## Table of minimum direct gap and effective electron mass: crystals that contain strontium

This table holds the minimum direct gap and effective electron mass of 8 crystals that contain strontium. All values were computed in Quantum ESPRESSO at the PBE level.

| crystal | structure | minimum direct gap (eV) | electron mass (mₑ) |
|---|---|---|---|
| Sr2TaGaO6 | I4/m | 4.13 | 1.43 |
| SrSc2B2O7 | R32 | 4.56 | 0.63 |
| SrYGaO4 | I4mm | 4.13 | 0.60 |
| Sr7CaTi8O24 | Pm-3m | 1.84 | 0.57 |
| Ba2SrZr3O9 | P-3m1 | 3.42 | 0.51 |
| Sr2ZrSnO6 | I4/m | 3.88 | 0.50 |
| Sr2HfSnO6 | I4/m | 3.92 | 0.38 |
| KSrIn3P4 | P-43m | 0.34 | 0.07 |

The effective electron mass and the minimum direct gap tend to go together. A larger effective electron mass usually comes with a larger minimum direct gap. Sr7CaTi8O24 and Sr2HfSnO6 go the other way. Although the effective electron mass of Sr7CaTi8O24 is larger (0.57 mₑ versus 0.38 mₑ), its minimum direct gap of 1.84 eV is smaller than the 3.92 eV found for Sr2HfSnO6. Of the crystals in the table, SrSc2B2O7 has the largest minimum direct gap, 4.56 eV, and KSrIn3P4 the smallest, 0.34 eV.